Calculated mean nearest-neighbour distance and surface energy of films with (100) faces

We start from a table of 8 films with (100) faces. For each one it gives the mean nearest-neighbour distance and surface energy, as calculated with MACE-MPA-0 in MACE 0.3.16.

```
crystal        crystal structure    film  mean nearest-neighbour distance (Å)  surface energy (J/m²)
TiSi(100)                   Pnma  16.3 Å                               2.4452                    2.3
WMo5(100)                   P2/m   5.4 Å                               2.5394                    3.2
NbVN2(100)                  Imm2   5.7 Å                               2.0036                    1.8
BaPtSi3(100)                I4mm   8.8 Å                               2.6273                    0.8
MoAs2(100)                I4/mmm   8.4 Å                               2.6446                    0.8
BaFe2As2(100)             I4/mmm   5.9 Å                               2.5349                    1.0
GeSn(100)                   C2/m  10.8 Å                               2.7116                    0.4
Mo3B2(100)                P4/mbm   6.0 Å                               2.0822                    3.0
```

- In this set, no crystal has a mean nearest-neighbour distance above that of GeSn(100) (2.7116 Å), and none has one below that of NbVN2(100) (2.0036 Å).
- Here the surface energy and the mean nearest-neighbour distance tend to move in opposite directions.
- Check WMo5(100) and NbVN2(100) for yourself. WMo5(100) has the higher surface energy (3.2 J/m², against 1.8 J/m² for NbVN2(100)), yet its mean nearest-neighbour distance (2.5394 Å) is larger than that of NbVN2(100) (2.0036 Å).